# Crystals of two elements: calculated minimum direct gaps

For 17 crystals of two elements, the minimum direct gaps were calculated with PBE+D3(BJ) using CP2K 2026.2, and the results are collected in the table below. The crystal structures were relaxed beforehand with r2SCAN. The mean atomic mass in the table is not a calculated result but follows directly from the chemical formula.

```
crystal             mean atomic mass (u)  minimum direct gap (eV)
GeO2 (Pccn)                         34.9                    3.295
SiC (zinc blende)                   20.0                    4.587
SiC (P6_3mc)                        20.0                    3.184
Na3Sb (P6_3/mmc)                    47.7                    0.475
Mg3As2 (P4_2/nmc)                   44.6                    1.203
CaH2 (rutile)                       14.0                    2.928
CaH2 (P6_3/mmc)                     14.0                    2.340
InF3 (R-3c)                         43.0                    4.189
GeO2 (P6_222)                       34.9                    3.353
InBr3 (R-3c)                        88.6                    1.167
CsI3 (Pnma)                        128.4                    1.892
SiC (wurtzite)                      20.0                    4.011
SiO2 (P6_222)                       20.0                    5.880
K2O (antifluorite)                  31.4                    2.433
CdP2 (Pna2_1)                       58.1                    1.763
BaH2 (fluorite)                     46.4                    2.067
Cs2Te3 (Cmc2_1)                    129.7                    0.693
```

As a rule, though not in every case, the mean atomic mass is lower where the minimum direct gap is larger. The tendency does not hold for InF3 and CaH2 (P6_3/mmc). The minimum direct gap is 4.189 eV for InF3 and 2.340 eV for CaH2 (P6_3/mmc), while the mean atomic mass is 43.0 u and 14.0 u respectively, so the mean atomic mass of InF3 is higher. The mean minimum direct gap is 4.415 eV among the 4 crystals that contain silicon and 2.138 eV among the rest. The minimum direct gap ranges from 0.475 eV for Na3Sb to 5.880 eV for SiO2.